We calculate the degree of spin polarisation near the Fermi level, volume per atom and net spin moment per atom of 8 elemental crystals with r2SCAN+rVV10 in VASP 6.6.1, and the following table reports the results.

| crystal | degree of spin polarisation (%) | volume per atom (Å³) | net moment per atom (μB) |
|---|---|---|---|
| Ni (bcc) | 72 | 10.5 | 0.609 |
| Ni (I4/mmm) | 72 | 10.5 | 0.672 |
| Ni (hcp) | 81 | 10.5 | 0.703 |
| Ir (bcc) | 27 | 14.8 | 0.763 |
| Co (hcp) | 70 | 10.5 | 1.688 |
| Co (P6_3/mmc) | 64 | 10.6 | 1.783 |
| Co (fcc) | 61 | 10.7 | 1.798 |
| Fe (bcc) | 67 | 11.6 | 2.624 |

The degree of spin polarisation near the Fermi level and the volume per atom largely run against each other: where the degree of spin polarisation near the Fermi level is higher, the volume per atom is usually smaller. Compare Fe with Co (P6_3/mmc). The degree of spin polarisation near the Fermi level of Fe is higher (67 % against 64 %), while its volume per atom is larger (11.6 Å³ against 10.6 Å³).